In this section we turn to 7 crystals of space group P2_1/c, whose lattice parameter b, volume per atom and band gap were calculated with HSE06 using the unnamed plane-wave code and are set out in the table below. The column of mean atomic masses is derived from the formulae and does not depend on the calculations.

\begin{tabular}{lrrrr}
\hline
crystal & b (Å) & mean atomic mass (u) & volume per atom (Å³) & band gap (eV) \\
\hline
HfO2 & 5.175 & 70.16 & 11.6 & 5.719 \\
ZrO2 & 5.199 & 41.07 & 11.7 & 5.294 \\
ScTaPb2O6 & 5.728 & 73.63 & 13.3 & 3.599 \\
Al4RuOs & 7.949 & 66.54 & 13.8 & 0.000 \\
Ag2SO3 & 7.985 & 49.30 & 15.3 & 3.764 \\
PdIrGe2 & 6.287 & 110.97 & 15.6 & 0.000 \\
LaAs2 & 6.960 & 96.25 & 25.1 & 0.443 \\
\hline
\end{tabular}

Comparing the volume per atom with the lattice parameter b, one finds that the two mostly rise together, a larger volume per atom going with a larger lattice parameter b in most of the table. A departure from this tendency is seen for PdIrGe2 and Al4RuOs. Of the two, PdIrGe2 has the larger volume per atom, 15.6 Å³ compared with 13.8 Å³, whereas its lattice parameter b, 6.287 Å, is smaller than the 7.949 Å of Al4RuOs. LaAs2 and Ag2SO3 form another such case. The volume per atom of LaAs2 (25.1 Å³) is larger than that of Ag2SO3 (15.3 Å³), and still the lattice parameter b of LaAs2 is smaller, at 6.960 Å compared with 7.985 Å. Among the 4 crystals that contain oxygen, the lattice parameter b is 6.022 Å on average, while the remaining crystals give a mean of 7.065 Å.